### Point defects in crystals that contain tellurium compared by outward shift of the neighbours and maximum shift of a host atom

Calculations with PBEsol in GPAW gave the outward shift of the neighbours and maximum shift of a host atom of the 10 point defects in crystals that contain tellurium in this table.

```
crystal,crystal structure,defect,mean outward shift of neighbours (Å),max. shift of a host atom (Å)
SnPb3TeSe2S,Pmmm,"Pb-on-S antisite, cell of 32 atoms",0.11,0.137
Al2TeSe,–,"Te vacancy, sheet, cell of 35 atoms",-0.41,0.501
Ti5Te4,I4/m,"Te vacancy, cell of 26 atoms",0.00,0.060
Ge3SnTe2Se2,Pm,"Te vacancy (site 2 of 2), cell of 31 atoms",-0.23,1.184
RhTe2,Pa-3,"Rh-on-Te antisite, cell of 24 atoms",-0.07,0.377
Sr2Li2TeC,Pmn2_1,"Li vacancy (11-fold site), cell of 23 atoms",0.21,0.236
In2TeSe,R-3m,"Te vacancy, cell of 27 atoms",-0.41,0.436
Ge4TeSeS2,–,"Ge-on-Te antisite, sheet, cell of 32 atoms",-0.18,0.223
GaTe,–,"Ga-on-Te antisite, sheet, cell of 36 atoms",0.06,0.087
BiSb3Te5Se,–,"Te vacancy (site 2 of 5), sheet, cell of 19 atoms",-0.07,0.209
```

The maximum shift of a host atom ranges from 0.060 Å for the Te vacancy in Ti5Te4 to 1.184 Å for the Te vacancy in Ge3SnTe2Se2. Where the outward shift of the neighbours is larger, the maximum shift of a host atom tends to be smaller. Compare the Li vacancy in Sr2Li2TeC and the Te vacancy in Ti5Te4: the Li vacancy in Sr2Li2TeC has the larger outward shift of the neighbours (0.21 Å, 0.00 Å), but the larger maximum shift of a host atom (0.236 Å, 0.060 Å).